Below you will find 17 crystals that contain aluminium, together with their minimum direct gaps. These numbers were calculated using GPAW 26.7.0 and r2SCAN. The crystal structures used here had already been relaxed with PBEsol, which is a different method. Only the mean atomic mass column was not calculated in this way: it is taken from the formula.

| crystal | structure | mean atomic mass (u) | minimum direct gap (eV) |
|---|---|---|---|
| AlH3 | Pnnm | 7.50 | 3.95 |
| Al2BN3 | I-4m2 | 17.80 | 3.85 |
| Al2O3 | R-3 | 20.39 | 6.84 |
| Al4GaBN6 | P3m1 | 22.71 | 4.09 |
| Sc2AlN3 | P-3m1 | 26.49 | 2.30 |
| NbAlO4 | P-4m2 | 30.65 | 2.67 |
| MgAlInO4 | Imma | 32.87 | 3.37 |
| AlGaBP3 | Imm2 | 33.41 | 1.03 |
| YAl2GaN4 | P3m1 | 33.58 | 2.82 |
| LuYAl2O6 | P-3m1 | 41.38 | 4.67 |
| Al2GaIn2P5 | Cm | 50.82 | 2.17 |
| Al4SbAs2P | Pmm2 | 51.31 | 1.29 |
| Al2AgAuS4 | P222_1 | 60.88 | 1.77 |
| LuAlP2 | P3m1 | 65.97 | 2.14 |
| Al2CdSe4 | I-4 | 68.89 | 2.70 |
| HgAl2Se4 | I-4 | 81.49 | 2.04 |
| GaAlSb2 | P3m1 | 85.06 | 0.56 |

The mean atomic mass and the minimum direct gap tend to move in opposite directions in this table, although not without exception. Not every pair follows this. The minimum direct gap of Al2CdSe4 (2.70 eV) is larger than that of AlGaBP3 (1.03 eV), even though Al2CdSe4 has a higher mean atomic mass, 68.89 u against 33.41 u.

The 4 crystals that contain oxygen have a mean minimum direct gap of 4.39 eV, while the rest have a mean of 2.36 eV. The minimum direct gap ranges from 0.56 eV for GaAlSb2 up to 6.84 eV for Al2O3.